Calculated density of states near the Fermi level, mean nearest-neighbour distance and work function of films that contain tungsten

The table lists the density of states near the Fermi level, mean nearest-neighbour distance and work function of 7 films that contain tungsten, which I calculated with PBEsol in the unnamed code.

| crystal | crystal structure | film | DOS within 0.2 eV of the Fermi level (states/eV per atom) | mean nearest-neighbour distance (Å) | work function (eV) |
|---|---|---|---|---|---|
| WP2(010) | Cmc2_1 | 5.6 Å | 0.799 | 2.2986 | 5.056 |
| WO2(110) | – | 10 Å, O at the surface | 0.353 | 1.9414 | 4.887 |
| Ni5Ru2W3(110) | – | 9 Å, Ru at the surface | 1.061 | 2.5069 | 4.839 |
| Ti3Nb2W5C10(11-20) | – | 8 Å, Nb at the surface | 0.560 | 2.0922 | 4.381 |
| TiW2CN2(11-20) | P-6m2 | 5.7 Å | 0.687 | 2.0485 | 4.378 |
| TaW6(001) | C2/m | 7.0 Å | 0.777 | 2.6182 | 4.138 |
| Nb5W2(100) | I4/mmm | 4.8 Å | 0.880 | 2.6340 | 3.654 |

Broadly, the mean nearest-neighbour distance rises with the density of states near the Fermi level across the table, though not in every case. An exception to this tendency: WP2(010) has a density of states near the Fermi level of 0.799 states/eV per atom, above the 0.777 states/eV per atom of TaW6(001), but its mean nearest-neighbour distance (2.2986 Å) is smaller than that of TaW6(001) (2.6182 Å). The mean nearest-neighbour distance ranges from 1.9414 Å for WO2(110) to 2.6340 Å for Nb5W2(100).